We calculated the outward shift of the neighbours, maximum shift of a host atom and defect formation energy of 11 point defects in crystals that contain fluorine with SevenNet-0+D3(BJ), using SevenNet. The results are listed below.

```
crystal	crystal structure	defect	mean outward shift of neighbours (Å)	max. shift of a host atom (Å)	defect formation energy (eV)
CdPtF6	R-3	Cd vacancy, cell of 31 atoms	0.02	0.059	5.8
KMgF3	cubic perovskite	K vacancy, cell of 39 atoms	0.06	0.063	5.8
AlF3	ReO3 type	F vacancy, cell of 31 atoms	0.07	0.114	6.2
CsF	rock salt	F vacancy, cell of 31 atoms	0.14	0.136	3.8
ZnF2	Pbcn	F vacancy, cell of 23 atoms	0.10	0.163	4.4
CdF2	fluorite	Cd vacancy, cell of 23 atoms	0.19	0.193	7.3
Mg3Cl5F	P3m1	F vacancy, cell of 35 atoms	0.20	0.254	4.9
SrCaF4	R-3m	Ca vacancy, cell of 23 atoms	0.25	0.269	14.0
K2GeF6	P-3m1	F vacancy, cell of 26 atoms	0.13	0.304	4.3
CsKF2	P4/mmm	K vacancy, cell of 31 atoms	0.30	0.316	3.8
RbBe2BO3F2	R32	Be vacancy, cell of 35 atoms	0.19	0.410	9.2
```

The maximum shift of a host atom is largest for the Be vacancy in RbBe2BO3F2, at 0.410 Å, and smallest for the Cd vacancy in CdPtF6, at 0.059 Å. There is a tendency for the outward shift of the neighbours to be larger when the maximum shift of a host atom is larger. The F vacancy in K2GeF6 and the Cd vacancy in CdF2 run counter to this tendency. The maximum shift of a host atom of the F vacancy in K2GeF6 (0.304 Å) exceeds that of the Cd vacancy in CdF2 (0.193 Å), whereas the outward shift of the neighbours of the F vacancy in K2GeF6 (0.13 Å) is smaller than that of the Cd vacancy in CdF2 (0.19 Å). The defects carry no charge. Atoms removed or added are exchanged with the pure elements.